# Computed maximum shift of a host atom and outward shift of the neighbours of point defects in crystals that contain sulfur

For 11 point defects in crystals that contain sulfur, the maximum shift of a host atom and outward shift of the neighbours given here were obtained from calculations with PBEsol, performed in VASP 6.6.1.

| crystal | crystal structure | defect | max. shift of a host atom (Å) | mean outward shift of neighbours (Å) |
|---|---|---|---|---|
| Zn2TeS | R3m | S vacancy, cell of 27 atoms | 0.8 | 0.062 |
| Cd6TeSe3S2 | Pm | S-on-Se antisite (site 3 of 3), cell of 24 atoms | 0.1 | -0.078 |
| SnPb2S3 | P-3m1 | Sn-on-S antisite (next to 6 Pb), cell of 24 atoms | 0.1 | 0.035 |
| CrCS | Pmn2_1 | C vacancy, cell of 23 atoms | 1.3 | -1.252 |
| SnPbSeS | R3m | S-on-Sn antisite, cell of 28 atoms | 0.7 | 0.209 |
| HfSnTe2S2 | Imma | Sn-on-Te antisite, cell of 24 atoms | 0.5 | -0.028 |
| MgSO4 | Cmcm | Mg-on-S antisite, cell of 36 atoms | 0.5 | 0.409 |
| Zn2SeS | P-4m2 | Zn vacancy, −0.8% biaxial strain in the (001) plane, cell of 31 atoms | 0.2 | -0.139 |
| ZnHgSeS | P3m1 | Se-on-S antisite, cell of 36 atoms | 0.1 | 0.091 |
| Hf2Sn2TeS7 | Cm | S vacancy (site 3 of 5), cell of 23 atoms | 0.4 | 0.116 |
| Lu2CdS4 | spinel | S-on-Cd antisite, cell of 28 atoms | 0.2 | -0.010 |

Within this table, the maximum shift of a host atom and the outward shift of the neighbours show no clear relation to each other.